### Table of band gap, formation energy, static permittivity and refractive index for crystals of space group C2

The table below lists band gap, formation energy, static permittivity and refractive index for 7 crystals of space group C2. These are calculated values, obtained with PBEsol using VASP.

| crystal | band gap (eV) | formation energy (eV/atom) | static relative permittivity | long-wavelength refractive index |
|---|---|---|---|---|
| Si2GeSnO8 | 3.376 | −2.192 | 5.2 | 1.6 |
| ZrSi2O6 | 5.181 | −2.999 | 5.3 | 1.7 |
| Si2CO6 | 6.134 | −2.231 | 5.6 | 1.7 |
| SiGe2SnO8 | 2.906 | −1.906 | 5.8 | 1.7 |
| Ga3As2PO12 | 3.372 | −1.764 | 6.3 | 1.7 |
| SiC2O6 | 6.967 | −1.588 | 6.6 | 1.8 |
| Ge2SnO6 | 2.570 | −1.603 | 7.1 | 1.8 |

- The static permittivity and the formation energy broadly move together here. A higher static permittivity usually means a higher formation energy, though not in every case.
- ZrSi2O6 and Si2GeSnO8 are a case where the trend breaks. Although ZrSi2O6 has the higher static permittivity, at 5.3 versus 5.2, its formation energy is lower, at −2.999 eV/atom versus −2.192 eV/atom.
- The formation energy is highest for SiC2O6, with −1.588 eV/atom, and lowest for ZrSi2O6, with −2.999 eV/atom.